Below are distance to the site's neighbours and change in volume per atom for 20 point defects in crystals that contain arsenic. All values come from PBEsol calculations run in VASP 6.6.1.

| crystal | crystal structure | defect | mean distance to neighbours (Å) | change in volume (%) |
|---|---|---|---|---|
| Al2Ga3Sb4As | Imm2 | 12.5% Se | 2.580 | −1.092 |
| Al4GaInAs6 | C222 | Sn-doped, cell of 24 atoms | 2.625 | 2.275 |
| Ga6AsP5 | Pm | 16.7% Ge | 2.384 | 0.946 |
| Al2AsP | R3m | Se-doped, cell of 52 atoms | 2.523 | −0.281 |
| Al3In2As5 | R3m | 16.7% Ge | 2.487 | 0.922 |
| BaZnAsF | P4/nmm | 25% O | 2.465 | 2.227 |
| GaAl3As4 | Cm | Mg-doped, cell of 32 atoms | 2.566 | 0.950 |
| In2AsN | R3m | 25% Sn | 2.314 | 2.053 |
| AlGa4AsP4 | R3m | Zn-doped, cell of 30 atoms | 2.347 | −0.314 |
| In3SbAsP | Pm | 16.7% Cd | 2.612 | −1.196 |
| GaIn7As8 | Pmm2 | N-doped, cell of 32 atoms | 2.169 | −3.783 |
| BaZn2As2 | I4/mmm | Te-doped, cell of 25 atoms | 2.778 | 2.207 |
| GaInSbAs | Pm | 12.5% S | 2.549 | −1.118 |
| AlInSbAs | Pmm2 | Cd-doped, cell of 32 atoms | 2.696 | 0.874 |
| SrAgAs | P6_3/mmc | 12.5% Cd | 2.644 | 0.873 |
| NbMoAs2 | P-3m1 | Ge-doped, cell of 32 atoms | 2.599 | −0.045 |
| In6As3P2N | P3m1 | 16.7% Ge | 2.649 | −0.114 |
| FeAs2 | Pnnm | Ge-doped, cell of 24 atoms | 2.423 | 0.268 |
| AlInAsP | R3m | Hg-doped, cell of 28 atoms | 2.541 | −0.243 |
| GaInAs2 | R3m | 14.3% Zn, −1% biaxial strain in the (0001) plane | 2.422 | −1.041 |

Change in volume per atom and distance to the site's neighbours do not appear to be linked in any clear way here. The change in volume per atom ranges from −3.783 % for N-doped GaIn7As8 to 2.275 % for Sn-doped Al4GaInAs6.